# Results for crystals that contain tin: elastic constant C44 and longitudinal speed of sound

For 14 crystals that contain tin we compute the elastic constant C44 and longitudinal speed of sound with PBE+D3(BJ) in CP2K 2026.2. The table gives the values.

| crystal | structure | C44 (GPa) | longitudinal speed of sound (km/s) |
|---|---|---|---|
| SnP | rock salt | 30.96 | 4.9 |
| AuSn | NiAs type | 29.70 | 3.2 |
| RbKSn2O3 | R-3m | 9.22 | 3.6 |
| MgSnO3 | R-3 | 69.27 | 6.7 |
| GeSn4C3 | P-43m | 74.11 | 5.2 |
| Sn3N4 | P6_3/m | 36.82 | 5.0 |
| CdSnAs2 | I-42d | 30.65 | 3.9 |
| MgCuSn | half-Heusler | 46.85 | 4.7 |
| SnSe2 | Fd-3m | 28.41 | 3.4 |
| SnAs | rock salt | 25.83 | 4.3 |
| LiMgSn | half-Heusler | 26.18 | 4.1 |
| SnS2 | Fd-3m | 36.10 | 4.3 |
| SrSnO3 | cubic perovskite | 84.92 | 6.5 |
| MgAuSn | half-Heusler | 22.01 | 3.5 |

Crystals with a higher elastic constant C44 mostly have a higher longitudinal speed of sound as well. AuSn departs from this tendency. Its elastic constant C44 is higher than that of RbKSn2O3 (29.70 GPa against 9.22 GPa), but its longitudinal speed of sound is lower (3.2 km/s against 3.6 km/s). The 3 crystals that contain oxygen have a mean longitudinal speed of sound of 5.6 km/s, and the others have one of 4.2 km/s.